Films with (010) faces: calculated maximum atomic spin moment, work function, density of states near the Fermi level and surface energy

The table below lists the maximum atomic spin moment, work function, density of states near the Fermi level and surface energy of 13 films with (010) faces, calculated at the PBE level with VASP.

| crystal | crystal structure | film | max. spin moment of an atom (μB) | work function (eV) | DOS within 0.2 eV of the Fermi level (states/eV per atom) | surface energy (J/m²) |
|---|---|---|---|---|---|---|
| MgCu2O3(010) | Pmmn | 14.3 Å | 0.343 | 5.47 | 0.4 | 1.19 |
| TiVO4(010) | Cmmm | 13.2 Å | 1.085 | 5.44 | 0.4 | 0.21 |
| MnRuP2(010) | Pmc2_1 | 6.1 Å | 1.281 | 4.24 | 0.8 | 2.28 |
| Co4Pd(010) | Immm | 5.3 Å | 1.906 | 4.64 | 1.4 | 2.25 |
| NbMnP(010) | Pnma | 3.6 Å | 1.954 | 4.27 | 0.8 | 2.36 |
| CoNi3Pd2(010) | Amm2 | 7.5 Å | 2.050 | 4.87 | 1.5 | 1.81 |
| Li2CrO3(010) | Cc | 12.7 Å | 2.483 | 4.90 | 0.4 | 0.78 |
| Na2CoRuO4(010) | C2/m | 7.6 Å | 2.586 | 3.42 | 0.5 | 0.98 |
| Fe4Ni(010) | Fmmm | 4.0 Å | 2.753 | 4.69 | 1.2 | 2.23 |
| Ti2CrN3(010) | Immm | 8.4 Å | 2.803 | 3.37 | 0.4 | 1.06 |
| FeCo(010) | Cmmm | 16.1 Å | 2.839 | 4.85 | 0.9 | 2.25 |
| MnNiP(010) | Pnma | 5.2 Å | 3.336 | 4.60 | 0.7 | 1.67 |
| Zn2CrTe3(010) | Imm2 | 6.6 Å | 3.580 | 4.88 | 0.7 | 0.26 |

For the 4 crystals that contain oxygen, the mean density of states near the Fermi level amounts to 0.4 states/eV per atom, whereas the other crystals have a mean of 0.9 states/eV per atom. The density of states near the Fermi level and the surface energy tend to increase together, so that crystals whose density of states near the Fermi level is higher mostly show a higher surface energy. For CoNi3Pd2(010) and NbMnP(010) the tendency does not hold. With 1.5 states/eV per atom, the density of states near the Fermi level of CoNi3Pd2(010) is higher than the 0.8 states/eV per atom of NbMnP(010), yet its surface energy, 1.81 J/m², is lower than 2.36 J/m².